Elastic constant C12, shear modulus and formation energy in a set of crystals that contain phosphorus

For 6 crystals that contain phosphorus, the elastic constant C12, shear modulus and formation energy were calculated with PET-MAD-S 1.6 using UPET, and the results are collected in the table below.

<table>
<tr><th>crystal</th><th>C12 (GPa)</th><th>shear modulus (GPa)</th><th>formation energy (eV/atom)</th></tr>
<tr><td>BaSrMg4P4 (P-3m1)</td><td>27</td><td>42</td><td>-1.1517</td></tr>
<tr><td>Sc2PBrCl2 (P4/mmm)</td><td>27</td><td>40</td><td>-1.7812</td></tr>
<tr><td>AlIn2As2P (I-4m2)</td><td>29</td><td>31</td><td>-0.4486</td></tr>
<tr><td>Al8SbAs3P4 (R3m)</td><td>42</td><td>41</td><td>-0.5895</td></tr>
<tr><td>Al2AsP (R3m)</td><td>44</td><td>43</td><td>-0.6671</td></tr>
<tr><td>BaPd2GeP (P4mm)</td><td>45</td><td>40</td><td>-0.7781</td></tr>
</table>

At 43 GPa, the shear modulus of Al2AsP exceeds that of every other entry, and at 31 GPa, the shear modulus of AlIn2As2P is below all the rest. Within this set, knowing the formation energy of a crystal says little about its shear modulus. Calculations of this sort leave open whether each of these crystals can be made. Some have so far existed only on paper.